Given below: density of states near the Fermi level and work function of 6 sheets that contain tellurium. All values were calculated with LDA, using SIESTA 5.4.2. Structures: relaxed with PBE+D3(BJ) before these calculations.

\begin{tabular}{lrrr}
\hline
crystal & form & DOS within 0.2 eV of the Fermi level (states/eV per atom) & work function (eV) \\
\hline
HfTe2 & 3 layers & 0.281 & 5.0 \\
TaTe2 & 4 layers & 0.849 & 5.2 \\
SiTe2 & turned 180°, Te over Si & 0.449 & 4.9 \\
WTe2 & 2 layers & 0.202 & 4.6 \\
TaGaTe4 & single layer & 0.398 & 5.1 \\
Ti2PTe2 & 2 layers & 0.490 & 5.1 \\
\hline
\end{tabular}

The density of states near the Fermi level is highest for TaTe2 (0.849 states/eV per atom) and lowest for WTe2 (0.202 states/eV per atom). In most cases, the crystal with the higher density of states near the Fermi level also has the larger work function. This does not hold for SiTe2 and HfTe2. The density of states near the Fermi level of SiTe2, 0.449 states/eV per atom, exceeds the 0.281 states/eV per atom of HfTe2, but the work function of SiTe2 is smaller: 4.9 eV against 5.0 eV.